### Crystals that contain bismuth: minimum direct gap, mean nearest-neighbour distance and formation energy

Here we collect calculated minimum direct gap, mean nearest-neighbour distance and formation energy for 8 crystals that contain bismuth. The calculations used LDA and were run in CP2K 2026.2. Keep in mind that these calculations say nothing about whether each crystal can be made. Some of them are known only from calculations.

| crystal | structure | minimum direct gap (eV) | mean nearest-neighbour distance (Å) | formation energy (eV/atom) |
|---|---|---|---|---|
| CaMg2BiAs | P3m1 | 0.6 | 2.797 | -0.77 |
| Bi5AsTe3Se3 | P3m1 | 0.4 | 2.944 | -0.16 |
| BiOF | Pbcm | 2.9 | 2.364 | -1.87 |
| AlBi3O6 | R3 | 2.3 | 2.046 | -1.64 |
| SnPbBi2O6 | R-3 | 1.4 | 2.152 | -1.34 |
| Bi2SO2 | I4/mmm | 1.5 | 2.476 | -1.01 |
| Sc2GaBiO6 | Cm | 2.3 | 2.026 | -2.71 |
| Bi4NClO4 | C2/m | 0.5 | 2.302 | -0.82 |

The mean nearest-neighbour distance is largest for Bi5AsTe3Se3 (2.944 Å) and smallest for Sc2GaBiO6 (2.026 Å). The formation energy and the mean nearest-neighbour distance tend to go together in this table: a higher formation energy usually comes with a larger mean nearest-neighbour distance. The trend does not hold for SnPbBi2O6 and BiOF. The formation energy is -1.34 eV/atom for SnPbBi2O6 and -1.87 eV/atom for BiOF, while the mean nearest-neighbour distance is 2.152 Å and 2.364 Å respectively, so the mean nearest-neighbour distance of SnPbBi2O6 is smaller.